### Crystals of space group Im-3m: Young's modulus, Poisson's ratio and density

Listed here are 13 crystals of space group Im-3m together with their Young's modulus, Poisson's ratio and density, each obtained from a MACE-MPA-0 calculation in MACE 0.3.16.

```json
[
  {"crystal": "Nb7W", "Young's modulus (GPa)": 69, "Poisson's ratio": 0.440, "density (g/cm³)": 9.7},
  {"crystal": "Ga4CoIr3", "Young's modulus (GPa)": 137, "Poisson's ratio": 0.398, "density (g/cm³)": 13.7},
  {"crystal": "Ti4Al6Co7", "Young's modulus (GPa)": 150, "Poisson's ratio": 0.341, "density (g/cm³)": 5.6},
  {"crystal": "NbMo7", "Young's modulus (GPa)": 288, "Poisson's ratio": 0.339, "density (g/cm³)": 9.9},
  {"crystal": "Ti3AlCo4", "Young's modulus (GPa)": 162, "Poisson's ratio": 0.336, "density (g/cm³)": 6.6},
  {"crystal": "TaW7", "Young's modulus (GPa)": 379, "Poisson's ratio": 0.323, "density (g/cm³)": 18.7},
  {"crystal": "ZnNi12Ge3", "Young's modulus (GPa)": 201, "Poisson's ratio": 0.312, "density (g/cm³)": 9.0},
  {"crystal": "AgSe3", "Young's modulus (GPa)": 71, "Poisson's ratio": 0.306, "density (g/cm³)": 6.6},
  {"crystal": "Re3MoO12", "Young's modulus (GPa)": 279, "Poisson's ratio": 0.278, "density (g/cm³)": 6.4},
  {"crystal": "TiAl3Ru4", "Young's modulus (GPa)": 285, "Poisson's ratio": 0.248, "density (g/cm³)": 7.9},
  {"crystal": "Li4Mg3Hg", "Young's modulus (GPa)": 37, "Poisson's ratio": 0.246, "density (g/cm³)": 3.2},
  {"crystal": "Sc4Al3Cu", "Young's modulus (GPa)": 129, "Poisson's ratio": 0.233, "density (g/cm³)": 3.6},
  {"crystal": "Ca12Si3SnO4", "Young's modulus (GPa)": 93, "Poisson's ratio": 0.221, "density (g/cm³)": 2.8}
]
```

The highest Poisson's ratio in the set belongs to Nb7W (0.440), and the lowest belongs to Ca12Si3SnO4 (0.221). Crystals with a higher density tend to have a higher Poisson's ratio as well, though the trend is not strict.

Among the crystals that break the pattern are ZnNi12Ge3 and Ti4Al6Co7, where a higher density for ZnNi12Ge3 (9.0 g/cm³ against 5.6 g/cm³) goes with a lower Poisson's ratio (0.312 against 0.341). Taking only the 3 crystals that contain cobalt, the Poisson's ratio averages 0.358, whereas the others average 0.295.